# Calculated mean nearest-neighbour distance and minimum direct gap of films that contain gallium

Using the unnamed code with PBE, we calculated the mean nearest-neighbour distance and minimum direct gap of 8 films that contain gallium. The results are tabulated here.

```
crystal            crystal structure    film  mean nearest-neighbour distance (Å)  minimum direct gap (eV)
AlGaIn2P4(010)                    Cm   4.0 Å                                 2.37                    2.111
GaSb(110)                zinc blende   8.8 Å                                 2.68                    0.843
Ga2SbAs(11-20)                   R3m   6.4 Å                                 2.53                    0.499
GaInAsP(010)                      Cm   8.2 Å                                 2.45                    1.297
GaInAs2(11-20)                  P3m1   6.3 Å                                 2.52                    1.247
Ga3SbAs2(11-20)                 P3m1   4.2 Å                                 2.47                    1.546
AlGaInAs3(010)                  Imm2  10.4 Å                                 2.51                    0.945
Al2Ga3AsP4(11-20)                R3m   7.9 Å                                 2.37                    1.593
```

The mean nearest-neighbour distance barely separates Ga2SbAs(11-20) (2.53 Å) from GaInAs2(11-20) (2.52 Å), whereas the minimum direct gap does (0.499 eV versus 1.247 eV). In general, minimum direct gap falls as mean nearest-neighbour distance rises in this set. An exception is GaSb(110), whose mean nearest-neighbour distance of 2.68 Å exceeds that of Ga2SbAs(11-20) (2.53 Å), yet whose minimum direct gap (0.843 eV) is larger than that of Ga2SbAs(11-20) (0.499 eV).